# Films with (0001) faces that contain nitrogen, calculated ionisation energy and minimum direct gap

Below are 10 films with (0001) faces that contain nitrogen with their ionisation energy and minimum direct gap. All values were calculated with r2SCAN using VASP 6.6.1. The crystal structures were relaxed beforehand with PBEsol.

```json
[
  {"crystal": "Ge15P2N18(0001)", "crystal structure": "–", "film": "8 Å, P at the surface", "ionisation energy (eV)": 6.023, "minimum direct gap (eV)": 1.3},
  {"crystal": "Ge15As2N18(0001)", "crystal structure": "–", "film": "8 Å, As at the surface", "ionisation energy (eV)": 5.827, "minimum direct gap (eV)": 1.3},
  {"crystal": "Ba9GaIn2N9(0001)", "crystal structure": "–", "film": "8 Å, In at the surface", "ionisation energy (eV)": 3.096, "minimum direct gap (eV)": 1.1},
  {"crystal": "Si15Sb2N18(0001)", "crystal structure": "–", "film": "7 Å, Sb at the surface", "ionisation energy (eV)": 5.436, "minimum direct gap (eV)": 1.8},
  {"crystal": "Ba3GaN3(0001)", "crystal structure": "–", "film": "8 Å, Ga at the surface", "ionisation energy (eV)": 2.939, "minimum direct gap (eV)": 1.0},
  {"crystal": "Ba9Al2GaN9(0001)", "crystal structure": "–", "film": "8 Å, Al at the surface", "ionisation energy (eV)": 2.925, "minimum direct gap (eV)": 1.0},
  {"crystal": "Ba9Sc2GaN9(0001)", "crystal structure": "–", "film": "8 Å, Sc at the surface", "ionisation energy (eV)": 2.406, "minimum direct gap (eV)": 0.9},
  {"crystal": "Ge3N4(0001)", "crystal structure": "–", "film": "8 Å, N at the surface", "ionisation energy (eV)": 6.220, "minimum direct gap (eV)": 1.1},
  {"crystal": "Ge15Sb2N18(0001)", "crystal structure": "–", "film": "8 Å, Sb at the surface", "ionisation energy (eV)": 5.333, "minimum direct gap (eV)": 0.9},
  {"crystal": "Si3N4(0001)", "crystal structure": "P6_3/m", "film": "7.3 Å", "ionisation energy (eV)": 6.007, "minimum direct gap (eV)": 2.4}
]
```

Averaged over the 4 crystals that contain gallium, the minimum direct gap is 1.0 eV. For the remaining crystals it is 1.5 eV. The tendency is clear but not strict: a larger minimum direct gap usually means a higher ionisation energy.

Si15Sb2N18(0001) and Ge3N4(0001) do not fit. The minimum direct gap is larger for Si15Sb2N18(0001) (1.8 eV against 1.1 eV), while the ionisation energy of Si15Sb2N18(0001) is lower (5.436 eV against 6.220 eV). Ba3GaN3(0001) and Ge15Sb2N18(0001) also break the trend. Ba3GaN3(0001) has the larger minimum direct gap, 1.0 eV against 0.9 eV, yet its ionisation energy is lower than that of Ge15Sb2N18(0001), 2.939 eV against 5.333 eV.